## Crystals that contain selenium: density and minimum direct gap

Each row is one of 11 crystals that contain selenium. The density and minimum direct gap come from calculations with rSCAN. The program was VASP 6.6.1.

| crystal | density (g/cm³) | minimum direct gap (eV) |
|---|---|---|
| TiSe2 (Pbcn) | 5.165 | 0.277 |
| NaPTeSe (P3m1) | 3.412 | 0.263 |
| PbSe (rock salt) | 8.114 | 0.630 |
| SrAl2Se4 (Cccm) | 4.012 | 3.706 |
| CdPb3Se4 (C2/m) | 7.879 | 1.151 |
| Cd5SeS4 (I4/mmm) | 6.111 | 1.374 |
| CaSe (rock salt) | 3.780 | 3.424 |
| PbSe2 (Pbcn) | 6.476 | 0.456 |
| MgSe2 (P6_3/mmc) | 4.091 | 0.316 |
| Na3SbSe4 (I-43m) | 4.008 | 1.400 |
| SrSe (rock salt) | 4.483 | 3.200 |

The largest minimum direct gap belongs to SrAl2Se4, with 3.706 eV. The smallest minimum direct gap belongs to NaPTeSe, with 0.263 eV. These crystals show no clear relation between minimum direct gap and density. With 1.374 eV and 1.400 eV, Cd5SeS4 and Na3SbSe4 are nearly level in minimum direct gap. In density they differ clearly: 6.111 g/cm³ against 4.008 g/cm³.